Overview of the calculated shear modulus, formation energy and elastic constant C11 of crystals of space group P4/mmm

The table lists the calculated shear modulus, formation energy and elastic constant C11 of 9 crystals of space group P4/mmm. All values were obtained with MACE-MPA-0 in MACE 0.3.16.

```
crystal    shear modulus (GPa)  formation energy (eV/atom)  C11 (GPa)
RbLaSi2O6               121.14                     −2.6394      277.1
Mg5ZnO6                 102.68                     −2.6008      304.3
NbWSiC                   80.89                      0.3816      328.1
TiNiSi2                  65.39                     −0.5433      247.1
V6PdPt                   59.42                     −0.1857      288.4
HfGeN2                   51.61                     −0.5076      326.9
SrSc2PbO6                43.05                     −2.5319      218.3
LiHgO                    30.37                     −0.9236      144.1
Rb6IClO2                 11.39                     −1.3535       36.8
```

Of the crystals listed, RbLaSi2O6 has the highest shear modulus (121.14 GPa) and Rb6IClO2 the lowest shear modulus (11.39 GPa). In general, a higher shear modulus is accompanied by a higher elastic constant C11. This trend is not followed by RbLaSi2O6 and HfGeN2. For RbLaSi2O6, the shear modulus is 121.14 GPa and the elastic constant C11 is 277.1 GPa, while for HfGeN2 they are 51.61 GPa and 326.9 GPa. Thus the shear modulus of RbLaSi2O6 is higher, but its elastic constant C11 is lower. When the crystals are divided according to whether they contain silicon, the mean shear modulus is 89.14 GPa for the 3 that do and 49.75 GPa for those that do not.